Using VASP 6.6.1 at the r2SCAN level, the lattice parameter a, formation energy, longitudinal speed of sound and estimated Vickers hardness were obtained for 16 crystals of space group P3m1 that contain arsenic. They are listed below.

```
crystal     a (Å)  formation energy (eV/atom)  longitudinal speed of sound (km/s)  estimated Vickers hardness (GPa)
GaB2As3     3.584                     -0.0166                                 6.4                                13
AlIn3As3N   4.041                     -0.2199                                 4.6                                 5
Ga5BAs6     3.917                     -0.2889                                 5.3                                 8
Ga2SbAs     4.163                     -0.2915                                 4.5                                 6
AlInSbAs    4.303                     -0.3112                                 4.5                                 5
In3SbAs2    4.425                     -0.3218                                 3.9                                 4
Ga3SbAs2    4.123                     -0.3467                                 4.7                                 6
In6SbAs5    4.373                     -0.3510                                 4.0                                 4
Al2InSbAs2  4.209                     -0.3804                                 4.8                                 5
GaInAs2     4.152                     -0.3822                                 4.5                                 5
Al2GaSbAs2  4.132                     -0.4065                                 5.2                                 6
AlGaInAs3   4.114                     -0.4655                                 4.9                                 6
Al3SbAs2    4.132                     -0.4659                                 5.6                                 6
AlGa5As6    4.011                     -0.4852                                 5.2                                 7
Al4SbAs2P   4.053                     -0.5098                                 5.9                                 6
Al6SbAs5    4.073                     -0.5439                                 5.8                                 6
```

Crystals with a higher estimated Vickers hardness mostly have a higher longitudinal speed of sound as well. The tendency does not hold for Ga2SbAs and Al2InSbAs2. Although Ga2SbAs has the higher estimated Vickers hardness of the two (6 GPa, 5 GPa), its longitudinal speed of sound of 4.5 km/s is lower than the 4.8 km/s of Al2InSbAs2.

Along Al3SbAs2 5.6 km/s, Ga3SbAs2 4.7 km/s, In3SbAs2 3.9 km/s, where one element moves down its group, the longitudinal speed of sound falls throughout. The extremes of longitudinal speed of sound are GaB2As3 with 6.4 km/s and In3SbAs2 with 3.9 km/s.